Elastic constant C12, volume per atom and elastic constant C11 of elemental crystals

For 9 elemental crystals, we calculated the elastic constant C12, volume per atom and elastic constant C11 with PW91, using SIESTA 5.4.2. The results are collected in the table below.

| crystal | C12 (GPa) | volume per atom (Å³) | C11 (GPa) |
|---|---|---|---|
| Ni (fcc) | 186 | 10.77 | 293 |
| Mn (bcc) | 242 | 10.95 | 258 |
| Ti (P6/mmm) | 90 | 17.16 | 207 |
| Ti (fcc) | 98 | 17.38 | 128 |
| Ag (fcc) | 82 | 18.07 | 108 |
| Nb (bcc) | 139 | 18.14 | 248 |
| Li (bcc) | 13 | 19.91 | 14 |
| Zr (P6/mmm) | 76 | 23.05 | 168 |
| In (bcc) | 32 | 28.24 | 33 |

Among these crystals, Ni has the highest elastic constant C11, 293 GPa, and Li the lowest, 14 GPa. A higher elastic constant C11 is mostly accompanied by a higher elastic constant C12 in this set, though not in every case. Compared with Mn, Ni has a higher elastic constant C11 (293 GPa versus 258 GPa) but an elastic constant C12 that is lower (186 GPa versus 242 GPa), contrary to the general tendency.

Volumes obtained with PW91 are usually slightly larger than measured, which makes the densities slightly too low.